Below are the distance to the site's neighbours, change in volume per atom and maximum gap near the Fermi level of 11 point defects in crystals that contain phosphorus. All values come from r2SCAN calculations run in VASP.

| crystal | crystal structure | defect | mean distance to neighbours (Å) | change in volume (%) | max. gap near the Fermi level (eV) |
|---|---|---|---|---|---|
| Al5GaSb2P4 | Cm | 10% Mg | 2.619 | 0.3 | 0.206 |
| RbPb2PBr2 | P-6m2 | 25% Se | 3.202 | -1.3 | 0.383 |
| AlGaAsP | R3m | Fe-doped, cell of 28 atoms | 2.392 | -0.1 | 0.473 |
| GaIn3P4 | Amm2 | 12.5% Se | 2.662 | 3.2 | 0.601 |
| Al2SbP | R3m | Si-doped, cell of 28 atoms | 2.413 | -2.2 | 0.633 |
| AlIn3As2P2 | Pmm2 | 16.7% Hg | 2.592 | -0.3 | 0.772 |
| InP | zinc blende | Se-doped, cell of 32 atoms | 2.611 | 0.6 | 0.817 |
| Ga2InAs2P | Imm2 | Si-doped, cell of 30 atoms | 2.454 | 0.5 | 0.825 |
| Rb3KZnP2 | R3m | 12.5% Se | 2.322 | 2.7 | 0.888 |
| Al5Sb2As2P | Cm | S-doped, cell of 30 atoms | 2.469 | -2.6 | 1.098 |
| Al3GaP4 | Pmn2_1 | 8.33% Sn | 2.566 | 1.6 | 1.610 |

Among these crystals, GaIn3P4 with 12.5% Se has the largest change in volume per atom (3.2 %) and S-doped Al5Sb2As2P the smallest (-2.6 %). As far as this table goes, knowing the maximum gap near the Fermi level says little about the change in volume per atom. On average, the change in volume per atom comes to -1.5 % for the 3 crystals that contain antimony, against 0.9 % for the rest.